This entry collects density, formation energy and maximum atomic spin moment of 7 crystals that contain cadmium, each obtained with r2SCAN in the unnamed plane-wave code.

| crystal | density (g/cm³) | formation energy (eV/atom) | max. spin moment of an atom (μB) |
|---|---|---|---|
| Pr3CdC (Pm-3m) | 6.734 | −0.3309 | 2.14 |
| MgCd3Co2O6 (P31m) | 5.718 | −1.3693 | 2.43 |
| MgCd2NiO4 (P3m1) | 5.597 | −1.4488 | 1.56 |
| MgCd2CoO4 (P3m1) | 5.536 | −1.5279 | 2.44 |
| MnCdTeSe (Cm) | 5.160 | −0.6938 | 4.26 |
| Mn2CdHgS4 (P3m1) | 4.776 | −0.7944 | 4.31 |
| MnCd3S4 (Pmm2) | 4.431 | −0.9016 | 4.20 |

Among these crystals, the largest maximum atomic spin moment belongs to Mn2CdHgS4 and the smallest maximum atomic spin moment to MgCd2NiO4. A larger maximum atomic spin moment generally goes with a lower density across these crystals. Pr3CdC and MgCd2NiO4 go against this tendency: Pr3CdC has the larger maximum atomic spin moment (2.14 μB against 1.56 μB), yet its density is higher (6.734 g/cm³ against 5.597 g/cm³). For the 3 crystals that contain manganese, the mean maximum atomic spin moment comes to 4.26 μB, while the other crystals give 2.14 μB.